## Computed Debye temperature, Young's modulus and elastic constant C11 of crystals that contain palladium

I calculated the Debye temperature, Young's modulus and elastic constant C11 of 14 crystals that contain palladium with PBE in VASP, and the results are in the table below.

| crystal | structure | elastic Debye temperature (K) | Young's modulus (GPa) | C11 (GPa) |
|---|---|---|---|---|
| SrGa2Pd2 | I4/mmm | 170.9 | 38.2 | 85.3 |
| LuZnAlPd | F-43m | 208.9 | 64.0 | 120.9 |
| LaPd2Sn | P4/mmm | 169.1 | 49.3 | 127.0 |
| ScPdSb | half-Heusler | 305.5 | 119.1 | 145.5 |
| CaPd5 | P6/mmm | 305.4 | 132.2 | 173.1 |
| ZrTiPd2Sn2 | P-4m2 | 310.1 | 134.5 | 192.8 |
| AuPd3 | Cu3Au type | 248.1 | 127.5 | 196.7 |
| MnPd3 | Cu3Au type | 319.5 | 155.8 | 197.0 |
| PdO | P4_2/mmc | 303.5 | 98.2 | 211.9 |
| NiPd | WC type | 313.7 | 137.8 | 236.9 |
| Ni3Pd | Cu3Au type | 422.5 | 215.1 | 256.2 |
| ZrFePdSi2 | I-4m2 | 483.0 | 227.3 | 266.9 |
| Be5Pd | F-43m | 824.5 | 297.6 | 332.2 |
| Mn6FePd | Pm-3 | 438.1 | 209.3 | 423.1 |

The Young's modulus ranges from 38.2 GPa for SrGa2Pd2 to 297.6 GPa for Be5Pd. On the whole, the Young's modulus tends to be higher where the Debye temperature is higher. Compare SrGa2Pd2 and LaPd2Sn: the Debye temperature is higher for SrGa2Pd2 (170.9 K, against 169.1 K), but the Young's modulus is lower (38.2 GPa, against 49.3 GPa).